### Calculated elastic constant C13, elastic constant C44 and Young's modulus of crystals of three elements

For 9 crystals of three elements, the elastic constant C13, elastic constant C44 and Young's modulus were calculated with PET-MAD-S 1.6 using UPET 0.3.1, and the results are collected in the following table. Unlike the other columns, the mean atomic mass is not calculated but follows directly from the formula.

```
crystal	C13 (GPa)	C44 (GPa)	mean atomic mass (u)	Young's modulus (GPa)
Cu3AsS3 (R3c)	33	19	52	52.4
GaInTe2 (P4/mmm)	23	18	110	55.5
Lu2ScCd9 (P-3m1)	37	20	117	61.8
Zn3TeSe2 (P3m1)	31	23	80	70.4
AlInP2 (P3m1)	35	30	51	93.7
AlBAs2 (P-4m2)	53	81	47	155.0
ZrSiSe (P4/nmm)	65	87	66	164.3
TiGeC2 (P6_3mc)	109	63	36	204.2
Ti2VC3 (I4/mmm)	99	151	30	415.3
```

The elastic constant C44 spans from 18 GPa for GaInTe2 up to 151 GPa for Ti2VC3. Where the Young's modulus is higher, the elastic constant C44 is mostly higher too. For GaInTe2 and Cu3AsS3 the tendency does not hold. With 55.5 GPa, the Young's modulus of GaInTe2 is higher than the 52.4 GPa of Cu3AsS3, yet its elastic constant C44, 18 GPa, is lower than 19 GPa.